### Minimum direct gap and effective hole mass calculated for crystals of three elements

The following table summarizes the minimum direct gap and effective hole mass of 7 crystals of three elements, as calculated with GPAW at the r2SCAN level. The atomic positions and cell parameters had been optimized with rev-vdW-DF2 before these calculations were performed. No calculation is involved in the mean atomic mass, which is fixed by the formula of each compound.

```
crystal   structure  minimum direct gap (eV)  mean atomic mass (u)  hole mass (mₑ)
WMo3O12          Cm                    2.772                    41           1.759
GaSBr          Pmmn                    1.773                    61           0.679
Zn2PbTe3       P3m1                    1.516                   120           0.420
Ge2PBr       Pmn2_1                    1.386                    64           0.414
W2TeSe3      Pmn2_1                    1.164                   122           0.948
Mo4Te7Se       P3m1                    0.651                   113           1.473
CrMoSe4       P-6m2                    0.646                    77           1.378
```

No clear relation between the effective hole mass and the mean atomic mass is apparent in this table.